# Formation energy and net spin moment per atom in a set of crystals that contain oxygen

For 12 crystals that contain oxygen, the formation energy and net spin moment per atom were calculated with PBE using Quantum ESPRESSO. The results are collected in the following table. The column for mean atomic mass requires no calculation, since it is determined by the chemical formula.

| crystal | structure | mean atomic mass (u) | formation energy (eV/atom) | net moment per atom (μB) |
|---|---|---|---|---|
| Ba2ZrMnO6 | P4/mmm | 52 | -2.725 | 0.300 |
| VO2 | rutile | 28 | -2.355 | 0.333 |
| Li2ZrNiO4 | C2/m | 28 | -2.168 | 0.250 |
| NaLiTiCoO4 | Cm | 25 | -2.007 | 0.375 |
| LiNiPO4 | R-3 | 23 | -1.795 | 0.000 |
| FeNiSi2O6 | R-3 | 27 | -1.627 | 0.600 |
| NbRuPb2O6 | P4/mcc | 70 | -1.556 | 0.080 |
| MgRuO3 | C2/c | 35 | -1.533 | 0.399 |
| LaFeBiO | P4/nmm | 105 | -1.453 | 0.701 |
| MnCdO2 | C2/m | 50 | -1.158 | 0.000 |
| CoGeSnO4 | Pm | 45 | -1.007 | 0.429 |
| MnFeSO | Cm | 40 | -0.780 | 0.000 |

For the rest of the table the mean net spin moment per atom is 0.352 μB, whereas for the 3 crystals that contain manganese it is 0.100 μB. Knowledge of the net spin moment per atom of a crystal in this table gives little indication of its mean atomic mass.